Band gap and electron affinity of films that contain cadmium

This table holds calculated band gap and electron affinity for 8 films that contain cadmium. The method is LDA, the program VASP. Relaxation of the structures was done separately, with PBE.

```
crystal,crystal structure,film,band gap (eV),electron affinity (eV)
CdPdO2(110),Pmna,3.5 Å,0.56,5.31
ZnCdTeSe(11-20),R3m,19.7 Å,0.84,4.76
HgCdSe2(11-20),P3m1,6.6 Å,1.23,4.71
CdS(110),zinc blende,10.5 Å,1.38,4.79
BeCdTeSe(11-20),P3m1,12.5 Å,1.39,4.30
ZnCd2SeS2(11-20),P3m1,8.3 Å,1.53,4.62
Cd3SeS2(11-20),P3m1,4.3 Å,1.92,4.23
Zn2CdSe2S(010),Cm,4.1 Å,2.17,3.96
```

At 2.17 eV, the band gap of Zn2CdSe2S(010) is the largest in the table. At 0.56 eV, that of CdPdO2(110) is the smallest. A larger band gap tends to go with a smaller electron affinity. Against this tendency, CdS(110) has a larger band gap than ZnCdTeSe(11-20) (1.38 eV against 0.84 eV) and yet a larger electron affinity (4.79 eV against 4.76 eV).